This data set contains 12 crystals of space group Fd-3m that contain oxygen. For each, MACE 0.3.16 with MACE-MPA-0 provides the calculated lattice parameter a, Young's modulus, elastic constant C12 and longitudinal speed of sound.

```
crystal    a (Å)  Young's modulus (GPa)  C12 (GPa)  longitudinal speed of sound (km/s)
Cd2Bi2O7  10.856                    135         64                                4.70
Hg2Ir2O7  10.375                    175        127                                4.82
Ta2Hg2O7  10.611                    176        112                                4.97
Ta2Zn2O7  10.335                    183         80                                5.68
NaTe2O6   10.492                    125         55                                5.89
Ta2Cd2O7  10.529                    216        112                                5.90
Ta2Ge2O7  10.514                    202        102                                5.98
Sn2Sb2O7  10.614                    190         95                                6.13
CdNiO2     9.013                    209        120                                6.17
Lu2Sn2O7  10.333                    273        121                                6.43
Cd2As2O7   9.956                    227        123                                6.73
Sc2Ti2O7   9.862                    249        104                                8.83
```

A larger lattice parameter a generally goes with a lower longitudinal speed of sound in this table. The tendency does not hold for Sn2Sb2O7 and Hg2Ir2O7. Although Sn2Sb2O7 has a larger lattice parameter a (10.614 Å, against 10.375 Å for Hg2Ir2O7), its longitudinal speed of sound of 6.13 km/s is higher than the 4.82 km/s of Hg2Ir2O7. The lattice parameter a climbs at each step of the series Ta2Zn2O7 10.335 Å, Ta2Cd2O7 10.529 Å, Ta2Hg2O7 10.611 Å, in which one element descends its group. The lattice parameter a ranges from 9.013 Å for CdNiO2 to 10.856 Å for Cd2Bi2O7.